Using GPAW 26.7.0 and the PBEsol method, we computed the distance to the site's neighbours and change in volume per atom for 7 point defects in crystals that contain silicon, and the table gathers them in one place.

```
crystal,crystal structure,defect,mean distance to neighbours (Å),change in volume (%)
SnSiO4,Cmmm,"12.5% F, +1% biaxial strain in the (001) plane",1.9800,4.8
Si5Ge6Sn,Pmm2,"Bi-doped, cell of 24 atoms",2.7617,3.0
SiC,P6_3mc,6.25% Ag,2.1275,2.3
TaSi2,P6_222,16.7% Hf,2.7183,1.6
Si7Ge,I-42m,"Al-doped, cell of 32 atoms",2.4356,0.8
ZrSi,Pnma,12.5% W,2.6905,-2.9
SiP2,Pa-3,"C-doped, cell of 24 atoms",2.0043,-3.2
```

The largest change in volume per atom belongs to SnSiO4 with 12.5% F (4.8 %), while C-doped SiP2 has the smallest (-3.2 %). Among these crystals, no consistent link between the distance to the site's neighbours and the change in volume per atom stands out.